**Scandium-doped crystals compared by distance to the site's neighbours and change in volume per atom**

This entry collects the distance to the site's neighbours and change in volume per atom of 13 scandium-doped crystals. All values come from PBEsol calculations run in VASP.

```
crystal	crystal structure	defect	mean distance to neighbours (Å)	change in volume (%)
SrH2	fluorite	Sc-doped, cell of 48 atoms	2.1616	-4.2
CaSi2	R-3m	Sc-doped, cell of 24 atoms	2.9152	-2.7
La3Al11	Immm	Sc-doped, cell of 28 atoms	3.2795	-2.1
Zr2Si	I4/mcm	Sc-doped, cell of 24 atoms	3.1931	0.1
Ta	bcc	Sc-doped, cell of 32 atoms	2.9008	0.5
TiNbCo4	F-43m	Sc-doped, cell of 24 atoms	2.7991	0.6
Ti3Pd5	P4/mmm	Sc-doped, cell of 32 atoms	2.9201	0.8
TiPtSn	half-Heusler	Sc-doped, cell of 24 atoms	2.7265	1.1
Ti3TaSi4	Pmmm	Sc-doped, cell of 32 atoms	2.8084	1.1
IrO2	P4_2/mnm	Sc-doped, cell of 24 atoms	2.0457	1.6
ZnO	wurtzite	Sc-doped, cell of 36 atoms	1.9922	1.7
AlN	wurtzite	Sc-doped, cell of 36 atoms	2.0459	1.8
Sr2TiO4	I4/mmm	Sc-doped, cell of 35 atoms	2.0535	1.9
```

The distance to the site's neighbours and the change in volume per atom largely move against each other, and a smaller change in volume per atom is found mostly among the crystals whose distance to the site's neighbours is larger. Among the crystals that break the pattern are Sc-doped Ti3Pd5 and Sc-doped SrH2, where a larger distance to the site's neighbours for Sc-doped Ti3Pd5 (2.9201 Å against 2.1616 Å) goes with a larger change in volume per atom (0.8 % against −4.2 %). At 1.9 %, the change in volume per atom of Sc-doped Sr2TiO4 is the largest listed, whereas that of Sc-doped SrH2, at −4.2 %, is the smallest.